Calculated change in volume per atom and distance to the site's neighbours for point defects in crystals that contain aluminium

The table below lists change in volume per atom and distance to the site's neighbours for 15 point defects in crystals that contain aluminium, all calculated with PBE in the unnamed plane-wave code.

```
crystal      crystal structure                                                              defect  change in volume (%)  mean distance to neighbours (Å)
Al4NiCuPt2                Amm2                                          Pb-doped, cell of 32 atoms                 4.498                           2.9723
AlCu3Ag3Sn                  Pm                                          Zn-doped, cell of 32 atoms                 0.762                           2.8984
Ti2AlGa                   Pmmm                                          Zn-doped, cell of 32 atoms                -0.260                           2.8196
AlAs               zinc blende                                          Eu-doped, cell of 54 atoms                 1.925                           2.8138
Al2Ga3SbAs4                R3m                                          Pb-doped, cell of 30 atoms                 2.814                           2.7839
TiAlCu                    P3m1                                                              25% Zn                 1.703                           2.7720
AlAgSeS                    R3m  Sb-doped, +3% biaxial strain in the (0001) plane, cell of 28 atoms                 1.321                           2.7161
Al2Mo                   P4/mmm                                           W-doped, cell of 36 atoms                 0.099                           2.6882
AlGa2As3                  Imm2                                          Sn-doped, cell of 30 atoms                 2.688                           2.6762
Al7As5P2                   R3m                                          Hg-doped, cell of 56 atoms                 0.701                           2.6295
Al2GaP3                     Cm                                                              25% Zn                -0.249                           2.3795
AlGaIn2N4                  I-4                                          Hg-doped, cell of 32 atoms                 2.623                           2.2585
ScAl3C3               P6_3/mmc                                          Pb-doped, cell of 56 atoms                 1.643                           2.2490
MnAl2O4                 spinel                                          Ga-doped, cell of 28 atoms                 1.227                           2.0179
AlGaO3                     R32                                                             4.17% N                 0.589                           1.9990
```

Distance to the site's neighbours and change in volume per atom look unrelated in this set, at least as far as we can tell from the table. Pb-doped Al4NiCuPt2 comes out with the largest change in volume per atom, 4.498 %. The smallest change in volume per atom belongs to Zn-doped Ti2AlGa, at -0.260 %. With distance to the site's neighbours values of 2.8196 Å and 2.7839 Å, Zn-doped Ti2AlGa and Pb-doped Al2Ga3SbAs4 are almost level, yet their changes in volume per atom differ clearly (-0.260 % against 2.814 %).